# Calculated values of volume per atom and density across crystals that contain silicon

Using MACE-MPA-0 as implemented in MACE, we computed the volume per atom and density of 11 crystals that contain silicon. The table below summarizes these values. No calculation is needed for the mean atomic mass, which follows from the formula of each crystal.

| crystal | structure | volume per atom (Å³) | density (g/cm³) | mean atomic mass (u) |
|---|---|---|---|---|
| V5Mn5Si6 | P31m | 12.5 | 5.817 | 44 |
| HfSiO4 | P-6m2 | 23.4 | 3.201 | 45 |
| NiPd2PtSi4 | P-1 | 14.2 | 8.445 | 72 |
| CoPtRuSi6 | I4mm | 14.7 | 6.560 | 58 |
| TaSi4C5 | Cm | 11.3 | 5.179 | 35 |
| LaGdSi4 | I-4m2 | 20.4 | 5.554 | 68 |
| CoNiSi2Bi2 | R3m | 18.6 | 8.809 | 99 |
| Co2Si5 | P4/mmm | 13.0 | 4.704 | 37 |
| Cr2WMoSi8 | P-1 | 12.9 | 6.533 | 51 |
| NbSiO4 | I4_1md | 10.2 | 5.021 | 31 |
| Si9Sn | R3m | 21.8 | 2.825 | 37 |

Among these crystals, CoNiSi2Bi2 has the highest density at 8.809 g/cm³, while Si9Sn has the lowest at 2.825 g/cm³. As a rule, though not without exceptions, a higher mean atomic mass goes along with a higher density in this set. Compare HfSiO4 with TaSi4C5. The mean atomic mass is higher for HfSiO4 (45 u against 35 u), but the density of HfSiO4 is lower (3.201 g/cm³ against 5.179 g/cm³). In HfSiO4 the volume per atom is 23.4 Å³, while in TaSi4C5 it is 11.3 Å³. This difference accounts for the lower density of HfSiO4, even though its atoms are heavier.